**Table of band gap, volume per atom and lattice parameter c for crystals of space group C2/m that contain tellurium**

We have now calculated the band gap, volume per atom and lattice parameter c for 7 crystals of space group C2/m that contain tellurium, using HSE06 in the unnamed code, and the results are collected in the table. The mean atomic mass needs no calculation, since the formula fixes it.

```
crystal      mean atomic mass (u)  band gap (eV)  volume per atom (Å³)   c (Å)
Mg6TeSe5                    55.69           2.17                  21.4  6.7911
Mg6Te5Se                    71.90           1.18                  25.1  7.1680
GeSn2Te2Se2                103.31           0.00                  28.0  7.0916
GeSn2Te4                   117.21           0.00                  31.1  7.3692
Sn5PbTe6                   130.53           0.38                  32.5  7.8225
SnPb3Te4                   156.34           0.87                  34.0  7.9376
Sn2Te5                     125.06           0.94                  36.6  9.8194
```

As a rough rule here, the larger the volume per atom, the larger the lattice parameter c. Compare GeSn2Te2Se2 with Mg6Te5Se. The volume per atom is larger for GeSn2Te2Se2 (28.0 Å³ against 25.1 Å³), but the lattice parameter c of GeSn2Te2Se2 is smaller (7.0916 Å against 7.1680 Å). For the 3 crystals that contain selenium, the lattice parameter c comes to 7.0169 Å on average, against 8.2372 Å for the remaining ones.